This table covers 6 point defects in crystals that contain carbon. It shows maximum gap near the Fermi level, maximum shift of a host atom and defect formation energy. Each value is a rev-vdW-DF2 result from VASP.

```
crystal   crystal structure                                            defect  max. gap near the Fermi level (eV)  max. shift of a host atom (Å)  defect formation energy (eV)
H6C6Br3N             P2_1/m         C vacancy (site 6 of 6), cell of 31 atoms                               2.272                          0.853                          3.84
GeSiC2                  R3m                      Si vacancy, cell of 27 atoms                               0.440                          0.268                          3.80
SiC                   P-6m2  Si-on-C antisite (site 1 of 2), cell of 36 atoms                               1.097                          0.794                          2.49
C                      R-3m                  O interstitial, cell of 33 atoms                               0.559                          0.184                          2.21
MnC2S2N2                P-1                       S vacancy, cell of 27 atoms                               0.876                          0.676                          1.45
BiC2O3                 C2/m                       C vacancy, cell of 35 atoms                               1.676                          0.982                          0.62
```

There is a tendency here. Crystals with a larger maximum gap near the Fermi level mostly show a larger maximum shift of a host atom too. The C vacancy in H6C6Br3N goes against this. Its maximum gap near the Fermi level is larger than that of the C vacancy in BiC2O3, 2.272 eV against 1.676 eV. Yet its maximum shift of a host atom is smaller: 0.853 Å against 0.982 Å. The C vacancy in BiC2O3 has the largest maximum shift of a host atom in the table, at 0.982 Å. The O interstitial in C has the smallest maximum shift of a host atom, at 0.184 Å. For these defects, the charge is zero. Their energies are given for exchange of atoms with the pure elements.